Each of the 15 crystals of three elements in this table comes with its elastic constant C12, maximum zone-centre phonon frequency without LO shift and transverse speed of sound, as calculated with PET-OMat-S in UPET.

| crystal | structure | C12 (GPa) | max. phonon at Γ, no LO shift (cm⁻¹) | transverse speed of sound (km/s) |
|---|---|---|---|---|
| AlIn2As3 | P-3m1 | 44.3 | 249.78 | 1.870 |
| CoMoSi | half-Heusler | 131.3 | 318.03 | 3.050 |
| TiCrSb2 | P-3m1 | 59.7 | 237.89 | 2.477 |
| ZnBeS2 | P6_3mc | 50.1 | 613.59 | 3.667 |
| ReBC | P6_3mc | 98.7 | 702.73 | 3.655 |
| In6Sb5As | P-4m2 | 20.6 | 186.00 | 1.837 |
| Hf2Nb3N5 | P-6m2 | 152.0 | 627.61 | 4.193 |
| Co3Cu2Pt2 | I4/mmm | 96.7 | 233.70 | 2.497 |
| Co2Ni2Pd | R-3m | 126.1 | 281.70 | 3.046 |
| Zn3TeS2 | I-4m2 | 22.3 | 290.36 | 2.395 |
| V6PtSi | Pm-3 | 105.2 | 320.99 | 3.332 |
| La3ScBr3 | Pm-3m | 16.6 | 154.11 | 1.935 |
| ZrMoN2 | P312 | 180.2 | 518.36 | 4.080 |
| LaPt2Si | R-3m | 108.8 | 300.47 | 1.673 |
| LaCdGe | P-6m2 | 49.0 | 203.31 | 2.313 |

- ReBC has the highest maximum zone-centre phonon frequency without LO shift in the table, at 702.73 cm⁻¹, and La3ScBr3 the lowest, at 154.11 cm⁻¹.
- Crystals with a higher transverse speed of sound tend to have a higher maximum zone-centre phonon frequency without LO shift as well, though not in every case.
- Compare Co3Cu2Pt2 with LaPt2Si. Co3Cu2Pt2 has a higher transverse speed of sound, 2.497 km/s against 1.673 km/s, and still its maximum zone-centre phonon frequency without LO shift, at 233.70 cm⁻¹, is lower than that of LaPt2Si, at 300.47 cm⁻¹.